## Minimum direct gap and effective hole mass across crystals that contain oxygen

Here we collect 9 crystals that contain oxygen. For each, the minimum direct gap and effective hole mass were calculated with HSE06, using the unnamed code.

| crystal | structure | minimum direct gap (eV) | hole mass (mₑ) |
|---|---|---|---|
| Lu2TaN3O | Immm | 1.212 | 0.28 |
| ScAgO2 | R-3m | 4.164 | 0.72 |
| ScGaO3 | R-3c | 5.670 | 1.11 |
| Li3AlGa2O6 | P-31m | 6.724 | 1.16 |
| CdPbO3 | R-3 | 1.262 | 1.29 |
| BiFeO3 | R3c | 3.567 | 1.73 |
| YScO3 | Pmn2_1 | 3.826 | 2.04 |
| AsNO | I2_12_12_1 | 4.700 | 2.28 |
| SrNb6O16 | Amm2 | 3.873 | 2.39 |

If we compare the minimum direct gap with the effective hole mass, no consistent pattern appears for these crystals.